Computed change in volume per atom and distance to the site's neighbours of point defects in crystals that contain cobalt

For 9 point defects in crystals that contain cobalt, the change in volume per atom and distance to the site's neighbours given below were calculated with MACE-MPA-0 using MACE.

```
crystal    crystal structure                                                                defect  change in volume (%)  mean distance to neighbours (Å)
Co                       fcc                                                              12.5% Mn                   1.4                           2.5005
Fe5Co2                  Fmmm                       25% Pt, +1.2% biaxial strain in the (001) plane                   1.9                           2.5490
Al3CoNi2               P-3m1                                            Zn-doped, cell of 36 atoms                   1.2                           2.5942
Al3CoNiCu               Amm2                                            Fe-doped, cell of 24 atoms                  -0.4                           2.4705
Co3IrSi4                  R3                                                              8.33% Ni                   0.2                           2.5821
Co2NiSiGe              P-6m2  Cu-doped, +1.5% biaxial strain in the (0001) plane, cell of 30 atoms                   0.5                           2.4470
Co2NiSi6               P-3m1                                                              12.5% Al                   2.1                           2.4863
Al2CoNi3                P4mm                                            Zn-doped, cell of 24 atoms                   0.3                           2.4986
GaCo               CsCl type                                            Ir-doped, cell of 32 atoms                   1.5                           2.5699
```

The change in volume per atom is largest for Co2NiSi6 with 12.5% Al, with 2.1 %, and smallest for Fe-doped Al3CoNiCu, with -0.4 %. Knowing the change in volume per atom of one of these crystals gives little indication of its distance to the site's neighbours. Averaged over the 3 crystals that contain aluminium, the change in volume per atom is 0.4 %, compared with 1.3 % for the remaining entries.